### Table of density of states near the Fermi level and Fermi velocity for crystals of space group P-3m1

For 14 crystals of space group P-3m1, the table gives the density of states near the Fermi level and Fermi velocity. The values come from calculations with PBEsol, carried out in VASP 6.6.1. A separate relaxation with PBE supplied the crystal structures. The mean atomic mass is not a result of the calculations. It follows directly from the formula.

| crystal | DOS within 0.2 eV of the Fermi level (states/eV per atom) | mean atomic mass (u) | mean Fermi velocity (×10⁵ m/s) |
|---|---|---|---|
| CuAuSn2 | 0.340 | 124.5 | 11.0 |
| CuAuGe2 | 0.357 | 101.4 | 9.8 |
| InTe2 | 0.579 | 123.3 | 7.5 |
| WMoN2 | 0.448 | 77.0 | 7.3 |
| TaW2 | 0.446 | 182.9 | 7.2 |
| NiPdBi2 | 0.605 | 145.8 | 6.4 |
| Mo2C | 0.489 | 68.0 | 6.2 |
| NbMoN2 | 0.397 | 54.2 | 5.9 |
| VWN2 | 0.498 | 65.7 | 4.9 |
| TiWN2 | 0.221 | 64.9 | 4.1 |
| CoAuAs2 | 0.727 | 101.4 | 4.0 |
| CrNiTe2 | 0.720 | 91.5 | 3.7 |
| NbMnAs2 | 0.770 | 74.4 | 3.1 |
| TiCrO2 | 0.812 | 33.0 | 1.8 |

As a rule, a higher Fermi velocity goes with a lower density of states near the Fermi level, though the rule need not hold for every pair. Compare InTe2 with TiWN2. The Fermi velocity is 7.5 ×10⁵ m/s for InTe2 and 4.1 ×10⁵ m/s for TiWN2. The density of states near the Fermi level, however, is 0.579 states/eV per atom for InTe2 and 0.221 states/eV per atom for TiWN2, so it is higher for InTe2.